### Computed longitudinal speed of sound and elastic constant C12 for crystals of space group P-3m1 that contain bismuth

For 8 crystals of space group P-3m1 that contain bismuth we calculated the longitudinal speed of sound and elastic constant C12 with PBEsol, using VASP. The results are collected in the table below.

\begin{tabular}{lrr}
\hline
crystal & longitudinal speed of sound (km/s) & C12 (GPa) \\
\hline
GaCu2BiO4 & 4.58 & 75 \\
GaAu2BiO4 & 3.83 & 72 \\
SrCd2Bi2 & 2.64 & 29 \\
SrMg2Bi2 & 3.40 & 23 \\
BaMg2Bi2 & 3.29 & 21 \\
YBiO3 & 4.89 & 139 \\
CsMo2BiO8 & 2.93 & 25 \\
GaAg2BiO4 & 4.25 & 71 \\
\hline
\end{tabular}

Sorting by elastic constant C12 and by longitudinal speed of sound gives broadly similar orders, since crystals with a higher elastic constant C12 tend to have a higher longitudinal speed of sound. SrCd2Bi2 and SrMg2Bi2 go against this tendency. The elastic constant C12 of SrCd2Bi2 (29 GPa) is higher than that of SrMg2Bi2 (23 GPa), yet its longitudinal speed of sound (2.64 km/s) is lower than the longitudinal speed of sound of SrMg2Bi2 (3.40 km/s). Group the rows into the 5 crystals that contain oxygen and the rest. The first group has a mean elastic constant C12 of 76 GPa, the second a mean of 24 GPa.